The table below lists the lattice parameter c, transverse speed of sound and longitudinal speed of sound of 10 crystals of space group R-3 that contain fluorine, all of which were calculated with PET-OMAD-S in UPET 0.3.1.

| crystal | c (Å) | transverse speed of sound (km/s) | longitudinal speed of sound (km/s) |
|---|---|---|---|
| CdPtF6 | 14.562 | 1.524 | 2.751 |
| CdSnF6 | 14.698 | 1.790 | 2.737 |
| CdPdF6 | 14.391 | 1.791 | 3.145 |
| LiAsF6 | 13.242 | 2.183 | 3.364 |
| ZnPdF6 | 13.626 | 2.351 | 3.848 |
| LiPF6 | 12.709 | 2.469 | 3.814 |
| GaInF6 | 13.784 | 2.475 | 3.667 |
| MgPdF6 | 13.534 | 2.656 | 4.170 |
| AlInF6 | 13.468 | 2.964 | 4.373 |
| AlGaF6 | 12.832 | 3.646 | 5.202 |

The two ends of the range of longitudinal speed of sound are AlGaF6, with the highest longitudinal speed of sound of 5.202 km/s, and CdSnF6, with the lowest longitudinal speed of sound of 2.737 km/s. The longitudinal speed of sound and the transverse speed of sound appear to be linked, since a higher longitudinal speed of sound generally comes with a higher transverse speed of sound in this set. ZnPdF6 does not follow this trend, however: its longitudinal speed of sound is higher than that of GaInF6 (3.848 km/s against 3.667 km/s), yet its transverse speed of sound, 2.351 km/s, is lower than the 2.475 km/s of GaInF6. A mean longitudinal speed of sound of 2.878 km/s is found for the 3 crystals that contain cadmium, against 4.063 km/s for all the others.